The values of band gap, mean nearest-neighbour distance and formation energy in the table come from r2SCAN calculations in the unnamed code on 9 crystals of 5 elements.

```
crystal                 band gap (eV)  mean nearest-neighbour distance (Å)  formation energy (eV/atom)
Si4Ge4SnPbC2 (Cm)                 0.0                               2.2276                        0.42
LaAg2SbSe2O2 (P4mm)               0.3                               2.5210                       −1.39
Sr4AlGa3Si4H4 (P3m1)              0.7                               2.1010                       −0.52
Cs4GeSnI7Cl5 (P1)                 0.8                               2.8443                       −1.38
Ba4ZrHfPb2O12 (I4/mmm)            0.9                               2.2747                       −2.76
ZrHfTi2Pb4O12 (I4mm)              2.1                               2.0608                       −2.63
Hf3SiGe2Sn2O16 (Pmm2)             2.6                               1.9157                       −2.57
Ba3Sr2Ta2Nb2O15 (P3m1)            3.7                               2.0785                       −3.26
Li2SeC2SN2 (P1)                   4.5                               1.4951                       −0.39
```

The table places Li2SeC2SN2 at the top in band gap, with 4.5 eV, and Si4Ge4SnPbC2 at the bottom, with 0.0 eV. A larger band gap tends to go with a smaller mean nearest-neighbour distance in this set. An exception is Cs4GeSnI7Cl5, whose band gap of 0.8 eV is larger than that of Si4Ge4SnPbC2 (0.0 eV), while its mean nearest-neighbour distance, 2.8443 Å, is larger than that of Si4Ge4SnPbC2, 2.2276 Å.

These results leave open whether all of the crystals can be made. Several exist only on paper.